Here we collect 6 point defects in crystals that contain strontium and list their maximum atomic spin moment and maximum gap near the Fermi level. All values were calculated with PBE, using FLEUR. Keep in mind that the structures were not relaxed with the same method: the relaxation was done with PBEsol.

| crystal | crystal structure | defect | max. spin moment of an atom (μB) | max. gap near the Fermi level (eV) |
|---|---|---|---|---|
| BaSr3F8 | C2/m | 16.7% Sc | 0.61 | 6.63 |
| SrF2 | fluorite | In-doped, cell of 24 atoms | 0.41 | 3.73 |
| Ba5SrO6 | C2/m | Ba vacancy (site 1 of 3), cell of 23 atoms | 0.24 | 2.80 |
| Sr2HfTiO6 | I4/m | 16.7% N | 0.48 | 1.67 |
| BaSrTi2O6 | Amm2 | 16.7% N | 0.48 | 0.94 |
| SrTiO3 | P4/mmm | 16.7% N, +1% biaxial strain in the (001) plane | 0.47 | 0.76 |

For this set of crystals, maximum atomic spin moment and maximum gap near the Fermi level appear to be unrelated. Averaged over the 3 crystals that contain titanium, the maximum gap near the Fermi level is 1.12 eV, compared with 4.39 eV for the remaining ones.